## Computed mean nearest-neighbour distance and band gap of crystals of space group Imm2 that contain lead

This table collects calculated mean nearest-neighbour distance and band gap for 8 crystals of space group Imm2 that contain lead. The method throughout is PBE, and the program is GPAW. The mean atomic mass needs no calculation of this kind, since it is fixed by the formula of each crystal.

| crystal | mean nearest-neighbour distance (Å) | band gap (eV) | mean atomic mass (u) |
|---|---|---|---|
| SrAl2PbO6 | 1.99 | 0.285 | 44.48 |
| ZrTiPb2O6 | 2.04 | 2.428 | 64.95 |
| HfTiPb2O6 | 2.05 | 2.412 | 73.68 |
| TiSnPb2O6 | 2.05 | 2.446 | 67.70 |
| ScPb2SbO6 | 2.10 | 2.798 | 67.71 |
| ScPb2BiO6 | 2.13 | 1.529 | 76.43 |
| Ge9Pb | 2.52 | 0.000 | 86.09 |
| SnPb4SeS4 | 2.96 | 0.183 | 115.47 |

The mean nearest-neighbour distance ranges from 1.99 Å for SrAl2PbO6 to 2.96 Å for SnPb4SeS4. As a rule, crystals with a higher mean atomic mass also have a larger mean nearest-neighbour distance, though the tendency is not strict. One exception is HfTiPb2O6. Its mean atomic mass is higher than that of ScPb2SbO6 (73.68 u against 67.71 u), yet its mean nearest-neighbour distance is smaller (2.05 Å against 2.10 Å).